# Films that contain titanium: ionisation energy, electron affinity and band gap

This entry collects calculated values of the ionisation energy, electron affinity and band gap for 8 films that contain titanium. All calculations were carried out in the unnamed code at the HSEsol level. The calculations start from structures that had already been relaxed at the PBEsol level.

```
crystal          crystal structure                     film  ionisation energy (eV)  electron affinity (eV)  band gap (eV)
TiO2(100)                   P2_1/c                    9.4 Å                    8.70                   4.944           3.76
HfTiO4(010)                     Pc                   14.8 Å                    8.44                   3.862           4.58
Ti3S2O4(001)                     –    7 Å, S at the surface                    7.57                   5.570           2.00
Ti3Se2O4(001)                    –   7 Å, Se at the surface                    6.76                   5.337           1.42
Hf2Ti2SeO7(100)                  –  12 Å, Se at the surface                    6.54                   4.272           2.26
ZrTiPb2O6(010)                Amm2                   12.0 Å                    6.24                   2.815           3.43
Hf2Ti2TeO7(100)                  –  12 Å, Te at the surface                    5.44                   4.204           1.24
TiPtSi(010)                   Pnma                    3.8 Å                    4.58                   4.367           0.21
```

The largest band gap in the table belongs to HfTiO4(010) (4.58 eV), the smallest to TiPtSi(010) (0.21 eV). The ionisation energy and the band gap tend to increase together: where the ionisation energy is higher, the band gap is mostly larger too. Ti3S2O4(001) and ZrTiPb2O6(010) illustrate that the relation is not strict: Ti3S2O4(001) has the higher ionisation energy of the two (7.57 eV against 6.24 eV), yet the smaller band gap (2.00 eV against 3.43 eV).